# Comparing density of states near the Fermi level and surface energy among films with (11-20) faces

The table summarizes PBEsol results from CP2K 2026.2 for the density of states near the Fermi level and surface energy of 9 films with (11-20) faces.

```
crystal         crystal structure   film  DOS within 0.2 eV of the Fermi level (states/eV per atom)  surface energy (J/m²)
ZrHfN2(11-20)               P-6m2  9.4 Å                                                       0.50                   2.90
Li5In4(11-20)               P-3m1  7.1 Å                                                       0.37                   0.70
Al3NiCu(11-20)               P3m1  6.1 Å                                                       0.36                   1.57
CuAuSn2(11-20)              P-3m1  4.2 Å                                                       0.49                   0.81
CdPbTe2(11-20)               R-3m  6.6 Å                                                       0.30                   0.47
CoPtO2(11-20)                R-3m  4.2 Å                                                       0.91                   2.07
PtTeSe(11-20)                P3m1  5.9 Å                                                       0.35                   0.87
CoNiSi4(11-20)               R-3m  3.8 Å                                                       0.51                   1.76
NbVCO(11-20)                  R3m  7.6 Å                                                       0.63                   2.70
```

The surface energy and the density of states near the Fermi level tend to rise together, with a higher surface energy generally accompanied by a higher density of states near the Fermi level. Still, there are departures from the trend, such as ZrHfN2(11-20) and CoPtO2(11-20). Here ZrHfN2(11-20) has the higher surface energy, at 2.90 J/m² against 2.07 J/m², while its density of states near the Fermi level is lower, at 0.50 states/eV per atom against 0.91 states/eV per atom. We see a further exception when comparing Al3NiCu(11-20) with CuAuSn2(11-20). The surface energy is higher for Al3NiCu(11-20) than for CuAuSn2(11-20) (1.57 J/m² and 0.81 J/m²), whereas the density of states near the Fermi level of Al3NiCu(11-20), 0.36 states/eV per atom, is lower than the 0.49 states/eV per atom of CuAuSn2(11-20).